For 10 films that contain oxygen, the ionisation energy and band gap given here were calculated with HSEsol, using the unnamed plane-wave code. The structural parameters on which these values rest were obtained in an earlier relaxation with PBE.

| crystal | crystal structure | film | ionisation energy (eV) | band gap (eV) |
|---|---|---|---|---|
| TiSiO4(100) | Cmmm | 12.6 Å | 8.847 | 2.86 |
| AgReO4(001) | I4_1/a | 11.6 Å | 8.681 | 3.85 |
| TiO2(110) | C2/m | 7.2 Å | 8.459 | 4.35 |
| TiWO5(100) | Pmn2_1 | 3.8 Å | 8.104 | 4.25 |
| TaVO5(100) | Pmn2_1 | 7.5 Å | 8.018 | 3.42 |
| AlInO3(11-20) | R3m | 11.5 Å | 7.458 | 2.96 |
| HfTiO4(001) | P2/c | 5.1 Å | 7.179 | 4.58 |
| MgZn2O3(11-20) | P3m1 | 8.2 Å | 6.730 | 3.20 |
| AlInCu2O4(11-20) | P-3m1 | 6.2 Å | 5.557 | 1.68 |
| MgTiO3(0001) | R-3 | 18.7 Å | 5.194 | 3.73 |

Comparing the ionisation energy with the band gap across the table reveals no evident trend. At the upper end of the ionisation energy values stands TiSiO4(100), with 8.847 eV. At the lower end stands MgTiO3(0001), with 5.194 eV.